### Calculated electron affinity, ionisation energy and minimum direct gap for sheets that contain antimony

Here we have 6 sheets that contain antimony, and for each one the electron affinity, ionisation energy and minimum direct gap were calculated with PBE, using GPAW 26.7.0. The crystal structures were relaxed beforehand with PBE+D3(BJ), and these calculations start from those structures.

```
crystal            form  electron affinity (eV)  ionisation energy (eV)  minimum direct gap (eV)
BiSbSe2I2      2 layers                   4.633                   6.036                     1.44
BiSbTe3        2 layers                   4.095                   4.602                     0.53
BiSbSe3    single layer                   4.945                   5.661                     1.07
BiSbTeSe2      2 layers                   4.734                   5.291                     0.58
Sb2S3      single layer                   4.603                   5.955                     1.36
Sb2Se3         2 layers                   3.991                   4.777                     0.92
```

There is a tendency here: where the ionisation energy is higher, the minimum direct gap is usually larger too. The tendency does not hold for every pair. BiSbTeSe2 has the higher ionisation energy (5.291 eV against 4.777 eV for Sb2Se3), yet its minimum direct gap of 0.58 eV is smaller than that of Sb2Se3, at 0.92 eV. Of all the crystals here, the ionisation energy is highest for BiSbSe2I2 (6.036 eV) and lowest for BiSbTe3 (4.602 eV).